## The density of states near the Fermi level and work function of films with (0001) faces

I used PySCF with LDA to calculate the density of states near the Fermi level and work function for 18 films with (0001) faces. The table gives the values I obtained. Before these calculations, I had relaxed the crystal structures with PBEsol.

| crystal | crystal structure | film | DOS within 0.2 eV of the Fermi level (states/eV per atom) | work function (eV) |
|---|---|---|---|---|
| Mo3Sn(0001) | – | 9 Å, Sn at the surface | 0.476 | 5.08 |
| Pd(0001) | hcp | 11.4 Å | 2.321 | 5.76 |
| Li5In4(0001) | – | 9 Å, Li at the surface | 0.276 | 3.04 |
| Rh(0001) | – | 11 Å, Rh at the surface | 1.649 | 5.68 |
| Sb(0001) | – | 15 Å, Sb at the surface | 0.109 | 4.49 |
| Ga2InAu2(0001) | – | 13 Å, Ga at the surface | 0.353 | 4.35 |
| Ti(0001) | hcp | 6.9 Å | 2.055 | 4.51 |
| Fe3Ru2(0001) | – | 10 Å, Ru at the surface | 1.174 | 5.73 |
| GaInAu2Ge(0001) | – | 13 Å, Ge at the surface | 0.442 | 4.50 |
| SnSb3(0001) | – | 15 Å, Sn at the surface | 0.687 | 4.81 |
| Ni2Au(0001) | – | 12 Å, Au at the surface | 1.435 | 5.53 |
| Sb3As(0001) | – | 15 Å, As at the surface | 0.155 | 4.98 |
| TaSi2(0001) | P6_222 | 10.9 Å | 0.692 | 4.57 |
| CdMo6Sn(0001) | – | 9 Å, Cd at the surface | 0.900 | 5.38 |
| Pd2Rh3(0001) | – | 11 Å, Pd at the surface | 1.933 | 5.33 |
| Ni(0001) | – | 12 Å, Ni at the surface | 1.994 | 5.34 |
| Cu2Sn3(0001) | – | 13 Å, Sn at the surface | 0.506 | 4.36 |
| GaInAu2Sn(0001) | – | 13 Å, Sn at the surface | 0.551 | 4.36 |

I found the highest density of states near the Fermi level for Pd(0001), at 2.321 states/eV per atom, while the lowest belongs to Sb(0001), at 0.109 states/eV per atom. As far as I can see, the work function tends to be larger where the density of states near the Fermi level is higher, with some exceptions.

An example that breaks the pattern is Ti(0001) compared with CdMo6Sn(0001). Its density of states near the Fermi level (2.055 states/eV per atom) is higher than that of CdMo6Sn(0001) (0.900 states/eV per atom), and still its work function (4.51 eV) is smaller than the 5.38 eV of CdMo6Sn(0001). If I only take the 3 crystals that contain antimony, the mean density of states near the Fermi level is 0.317 states/eV per atom. The other crystals give a mean of 1.117 states/eV per atom.